Crystals that contain tin and their minimum direct gaps

In this section we compare 14 crystals that contain tin. With PBE0@PBE in GPAW 26.7.0, we calculate their minimum direct gaps, which the table lists. The calculations use crystal structures that we relax beforehand with rev-vdW-DF2. We obtain the mean atomic mass from the formula, not from the calculations.

```
crystal,structure,mean atomic mass (u),minimum direct gap (eV)
GeSnTeSe,Pmc2_1,99.5,1.76
PtSn3Se8,C2/m,98.6,2.04
SnPbO2,P4/nmm,89.5,3.04
Ge3SnSe4,Pm,81.6,1.95
SnSeS,P3m1,76.6,2.58
Ge7SnSe6S2,Pm,72.8,1.85
CdSn3O4,P4mm,66.6,2.42
GeSnS2,Pmn2_1,63.9,2.18
SnCl2,Pnma,63.2,4.97
ZrSnS4,P3m1,56.4,3.15
BaSnF4,P4/nmm,55.3,5.17
ZnSnO2,P4/nmm,54.0,2.74
SnPS3,R-3,49.2,2.99
CaSnO2,P4mm,47.7,3.07
```

Crystals with a higher mean atomic mass tend to have a smaller minimum direct gap. Compared with GeSnS2, SnPbO2 goes against the trend. It has a higher mean atomic mass, 89.5 u instead of 63.9 u, and still its minimum direct gap of 3.04 eV is larger than the 2.18 eV of GeSnS2.